**Table of maximum zone-centre phonon frequency without LO shift, minimum optical phonon frequency and density of states near the Fermi level for crystals of space group P4/nmm**

The table lists maximum zone-centre phonon frequency without LO shift, minimum optical phonon frequency and density of states near the Fermi level for 8 crystals of space group P4/nmm, calculated with PBEsol in VASP.

| crystal | max. phonon at Γ, no LO shift (cm⁻¹) | min. optical phonon at Γ (cm⁻¹) | DOS within 0.2 eV of the Fermi level (states/eV per atom) |
|---|---|---|---|
| ThSb2 | 146.56 | 48 | 0.391 |
| BaGa2 | 170.68 | 74 | 0.288 |
| ZrNiGe2 | 272.25 | 99 | 0.633 |
| TiSi | 284.48 | −93 | 1.038 |
| MnZnGe | 284.86 | 101 | 0.576 |
| PdIrGe | 285.06 | 36 | 0.681 |
| LaFeSi | 390.81 | 98 | 0.886 |
| YMnC | 565.65 | 100 | 0.919 |

The density of states near the Fermi level is highest for TiSi (1.038 states/eV per atom) and lowest for BaGa2 (0.288 states/eV per atom). Crystals with a higher density of states near the Fermi level mostly have a higher maximum zone-centre phonon frequency without LO shift. Compared with PdIrGe, TiSi has the higher density of states near the Fermi level (1.038 states/eV per atom against 0.681 states/eV per atom), yet its maximum zone-centre phonon frequency without LO shift of 284.48 cm⁻¹ is lower than the 285.06 cm⁻¹ of PdIrGe. Imaginary frequencies are listed as negative numbers. Where one appears, the structure is not stable in this form.